A table of volume per atom and density for crystals of space group Imm2

We report the volume per atom and density of 9 crystals of space group Imm2, calculated at the r2SCAN+D4 level with the unnamed code.

```
crystal	volume per atom (Å³)	density (g/cm³)
Al2Se2S	23.869	3.4
Ga2Se2S	23.745	4.6
MgCdHg3S5	24.902	6.0
Ga5AsP3N	18.413	4.8
CuSi2P3	17.659	3.3
ZnCd2S3	23.012	4.6
In2Se2S	28.336	4.9
Ga2BP3	16.869	4.0
AlB3N4	9.931	2.4
```

The volume per atom ranges from 9.931 Å³ for AlB3N4 to 28.336 Å³ for In2Se2S. Crystals with a larger volume per atom tend to have a higher density as well. The trend does not hold for Al2Se2S and Ga5AsP3N. Although Al2Se2S has the larger volume per atom (23.869 Å³ versus 18.413 Å³), its density of 3.4 g/cm³ is lower than the 4.8 g/cm³ of Ga5AsP3N. Dividing the mean atomic mass by the volume per atom gives the density. For mass in u and volume in Å³, a factor of 1.6605 converts the result to g/cm³. The 5 crystals that contain sulfur have a mean volume per atom of 24.773 Å³, compared with 15.718 Å³ for the rest.